Using ABINIT 10.8.3 at the PBEsol level, I obtained the density and mean nearest-neighbour distance for 9 crystals that contain yttrium, as tabulated below. The mean atomic mass is taken from the formula of each crystal and does not come from the computations.

| crystal | density (g/cm³) | mean nearest-neighbour distance (Å) | mean atomic mass (u) |
|---|---|---|---|
| YTaO4 (P2_1) | 7.92 | 2.03 | 55.64 |
| YGa5N6 (P-3m1) | 7.06 | 2.16 | 43.46 |
| Lu2YScO6 (R32) | 6.96 | 2.08 | 57.98 |
| Y2HfTiO7 (Imma) | 6.43 | 2.04 | 46.92 |
| Y4HfTi3O14 (R-3m) | 5.76 | 2.02 | 40.99 |
| Y2Sc3N5 (Immm) | 5.10 | 2.28 | 38.27 |
| YCuSO (Pmm2) | 5.01 | 2.16 | 50.13 |
| YNbSi4 (I4/mmm) | 4.45 | 2.63 | 49.03 |
| YMg3 (Fm-3m) | 2.81 | 3.14 | 40.46 |

- Crystals with a higher density tend to have a smaller mean nearest-neighbour distance.
- An exception: YGa5N6 has a higher density than Y4HfTi3O14 (7.06 g/cm³ against 5.76 g/cm³), yet its mean nearest-neighbour distance of 2.16 Å is larger than the 2.02 Å of Y4HfTi3O14.
- Averaged over the 5 crystals that contain oxygen, the density is 6.42 g/cm³. The remaining crystals average 4.85 g/cm³.
- In terms of density, YTaO4 (7.92 g/cm³) and YMg3 (2.81 g/cm³) mark the two ends of the set.